For 10 crystals that contain zinc, the table gives the effective electron mass, effective hole mass and volume per atom as we calculate them with optB88-vdW, using SIESTA.

| crystal | electron mass (mₑ) | hole mass (mₑ) | volume per atom (Å³) |
|---|---|---|---|
| Zn6Te2Se3S (P3m1) | 0.084 | 0.22 | 24.567 |
| ZnS (P6_3mc) | 0.164 | 0.40 | 20.461 |
| MgZnO2 (P-6m2) | 0.242 | 1.03 | 11.531 |
| Zn2SiO4 (Cmmm) | 0.243 | 2.09 | 9.958 |
| Mg2ZnO3 (P-3m1) | 0.302 | 1.13 | 9.802 |
| ZnSiN2 (Pna2_1) | 0.331 | 1.21 | 10.550 |
| Zn2CdSnO4 (Pm) | 0.828 | 1.40 | 13.927 |
| ZnPb2F6 (I4/mmm) | 0.916 | 1.21 | 14.165 |
| ZnGeSnO4 (Imma) | 0.995 | 1.43 | 13.430 |
| TiZn2GeO6 (R3) | 1.332 | 2.87 | 10.246 |

As a tendency, the table pairs a larger effective hole mass with a larger effective electron mass. Zn2SiO4 and ZnPb2F6 go against this tendency. The effective hole mass of Zn2SiO4 is larger (2.09 mₑ against 1.21 mₑ), yet its effective electron mass is smaller (0.243 mₑ against 0.916 mₑ). TiZn2GeO6 has the largest effective electron mass in the table, 1.332 mₑ, and Zn6Te2Se3S has the smallest effective electron mass, 0.084 mₑ.